**Calculated electron–phonon coupling constant and mean nearest-neighbour distance of crystals that contain silver**

In this round I calculated electron–phonon coupling constant and mean nearest-neighbour distance for 11 crystals that contain silver using the unnamed code with PBEsol, and I list the values here.

| crystal | structure | electron–phonon coupling λ | mean nearest-neighbour distance (Å) |
|---|---|---|---|
| AgRh | P3m1 | 0.29 | 2.6762 |
| MgAg3 | P6_3/mmc | 0.18 | 2.8732 |
| AgPt3 | Cu3Au type | 0.34 | 2.7861 |
| AgAu3 | Pmm2 | 0.20 | 2.8527 |
| Ag3Au | Cu3Au type | 0.14 | 2.8683 |
| TiCu4Ag | F-43m | 0.67 | 2.5322 |
| Ag2Au | R-3m | 0.15 | 2.8548 |
| GaAg2Au | P-6m2 | 0.29 | 2.7869 |
| CuAgSn2 | P-3m1 | 0.39 | 2.6693 |
| ZrAg | P4/nmm | 0.27 | 2.8779 |
| GaAg | WC type | 0.51 | 2.7673 |

On the whole, a smaller electron–phonon coupling constant is mostly found in the crystals whose mean nearest-neighbour distance is larger. I note an exception in ZrAg compared with Ag2Au: its mean nearest-neighbour distance is larger (2.8779 Å versus 2.8548 Å), while its electron–phonon coupling constant is larger (0.27 versus 0.15). Among these results, TiCu4Ag has the smallest mean nearest-neighbour distance (2.5322 Å) and ZrAg the largest mean nearest-neighbour distance (2.8779 Å).